Band gap, formation energy, density and mean nearest-neighbour distance of selected crystals of space group P6_3/m

For 6 crystals of space group P6_3/m, the band gap, formation energy, density and mean nearest-neighbour distance given below were computed with VASP at the r2SCAN level.

| crystal | band gap (eV) | formation energy (eV/atom) | density (g/cm³) | mean nearest-neighbour distance (Å) |
|---|---|---|---|---|
| Sb3Te4 | 0.000 | 0.0593 | 6.0 | 3.0137 |
| Ta3Te4 | 0.000 | -0.3395 | 9.5 | 2.8115 |
| Sn3As4 | 0.000 | 0.1453 | 4.7 | 2.6330 |
| Si3Sb4 | 0.000 | 0.4292 | 4.2 | 2.6264 |
| Ge3As4 | 0.000 | 0.2156 | 4.6 | 2.4690 |
| Si3As4 | 0.000 | 0.1864 | 3.7 | 2.3688 |

The density generally follows the mean nearest-neighbour distance, being higher in crystals whose mean nearest-neighbour distance is larger. A counterexample is given by Sb3Te4 and Ta3Te4. With a mean nearest-neighbour distance of 3.0137 Å, Sb3Te4 exceeds Ta3Te4 (2.8115 Å) in this respect, but its density, 6.0 g/cm³, is lower than the 9.5 g/cm³ found for Ta3Te4.